# Calculated change in volume per atom, density of states near the Fermi level, distance to the site's neighbours and substitution energy for point defects in crystals that contain niobium

The table holds calculated change in volume per atom, density of states near the Fermi level, distance to the site's neighbours and substitution energy for 8 point defects in crystals that contain niobium. All runs used BEEF-vdW in VASP.

```
crystal   crystal structure                      defect  change in volume (%)  DOS within 0.4 eV of the Fermi level (states/eV per atom)  mean distance to neighbours (Å)  substitution energy (eV)
Nb2C              CdI2 type  Si-doped, cell of 27 atoms                  3.10                                                        0.5                           2.3773                      3.02
CaNbPd6              P4/mmm  Mg-doped, cell of 32 atoms                 -1.39                                                        0.4                           2.8871                      0.17
NbN                 WC type  Ge-doped, cell of 36 atoms                  0.34                                                        0.3                           2.3716                      4.51
Nb2Si3C5               P3m1  Ge-doped, cell of 40 atoms                  2.70                                                        0.3                           2.4262                      2.78
NbAl5Ni2             I4/mmm  Co-doped, cell of 32 atoms                 -0.26                                                        0.3                           2.5830                      0.07
Nb                      bcc  Cr-doped, cell of 32 atoms                 -1.16                                                        1.4                           2.7796                      0.40
NbAlCo2             Heusler  Ir-doped, cell of 32 atoms                  1.30                                                        0.4                           2.6462                     -0.39
TiNb2Mo3             P4/mmm  Ta-doped, cell of 24 atoms                  0.04                                                        1.1                           2.7918                     -0.09
```

The substitution energy and the distance to the site's neighbours tend to move in opposite directions in this table. I note an exception in Mg-doped CaNbPd6 and Ir-doped NbAlCo2. The substitution energy is 0.17 eV for Mg-doped CaNbPd6 and -0.39 eV for Ir-doped NbAlCo2, and the distance to the site's neighbours is 2.8871 Å and 2.6462 Å, so the distance to the site's neighbours of Mg-doped CaNbPd6 is larger. Of all entries, Ge-doped NbN shows the highest substitution energy, 4.51 eV. At the other end is Ir-doped NbAlCo2, with -0.39 eV. Neutral defects only. The energies assume atoms are exchanged with the pure elements.